**Elastic constant C11 and density in crystals of four elements**

Calculations with MACE-MPA-0, performed in MACE, provide the elastic constant C11 and density of 10 crystals of four elements, which are shown in the table.

```
crystal,C11 (GPa),density (g/cm³)
TaIr6SiGe (P-6),357.37,18.284
ZrHfSiC (P4/mmm),275.65,7.926
Ba2SrHf3O9 (P-3m1),288.41,7.874
Ti2Nb2MoC5 (R-3m),521.77,6.771
Ba2La2CuO6 (I4/mmm),178.94,6.207
YScInN3 (I4mm),330.65,6.079
ZnPbAsP (P3m1),89.23,5.976
HfTi3Al2C2 (P3m1),256.07,5.688
ZnSiCS (P3m1),168.40,3.928
Mg3Si2GeP6 (P31m),63.80,2.422
```

Among the crystals in the table, TaIr6SiGe has the highest density, at 18.284 g/cm³, and Mg3Si2GeP6 the lowest, at 2.422 g/cm³. A higher density usually goes together with a higher elastic constant C11 in this table. The comparison of ZrHfSiC with Ti2Nb2MoC5 runs against this pattern. Although ZrHfSiC has a higher density (7.926 g/cm³ versus 6.771 g/cm³), its elastic constant C11 of 275.65 GPa is lower than that of Ti2Nb2MoC5 (521.77 GPa). A similar density does not guarantee a similar elastic constant C11. For YScInN3 the two values are 6.079 g/cm³ and 330.65 GPa, and for ZnPbAsP they are 5.976 g/cm³ and 89.23 GPa. Calculations of this kind do not show whether all of these crystals can be made, and some of them exist only on paper.